Volume per atom, maximum atomic spin moment and formation energy across a set of crystals that contain iron

The workflow computed volume per atom, maximum atomic spin moment and formation energy for 9 crystals that contain iron. It used PBE as the method and VASP as the program. The results are collected in the following table.

```
crystal                volume per atom (Å³)  max. spin moment of an atom (μB)  formation energy (eV/atom)
Zr3Fe2Sb3P (P6_3/mcm)                 19.30                               2.6                      -0.446
Hf2FeCo3 (P6_3/mmc)                   13.69                               1.9                      -0.361
HfFePd (P-62c)                        16.52                               2.5                      -0.250
Fe6As2P (Imm2)                        11.93                               2.6                      -0.235
Ti3FeCo8 (P6_3mc)                     12.13                               2.2                      -0.212
Zr6Be15Fe8 (Fm-3m)                    11.66                               1.7                      -0.196
MgFe6Ge6 (P6/mmm)                     13.61                               1.7                      -0.157
Fe9Ni3C5 (P-62m)                       9.13                               1.6                       0.178
Fe3Os2C (P4_12_12)                    11.46                               1.9                       0.239
```

For Fe3Os2C, the formation energy is 0.239 eV/atom. No other crystal in the table reaches this value. At the other end, Zr3Fe2Sb3P has the lowest formation energy, -0.446 eV/atom. In this table, a larger volume per atom tends to go with a lower formation energy. The tendency has exceptions. MgFe6Ge6 and Fe6As2P are an example of an exception. Although the volume per atom of MgFe6Ge6 is larger, at 13.61 Å³ against 11.93 Å³, its formation energy is higher, at -0.157 eV/atom against -0.235 eV/atom. Zr6Be15Fe8 and Fe3Os2C have nearly the same volume per atom, 11.66 Å³ and 11.46 Å³. Their formation energy differs clearly, with -0.196 eV/atom for Zr6Be15Fe8 and 0.239 eV/atom for Fe3Os2C.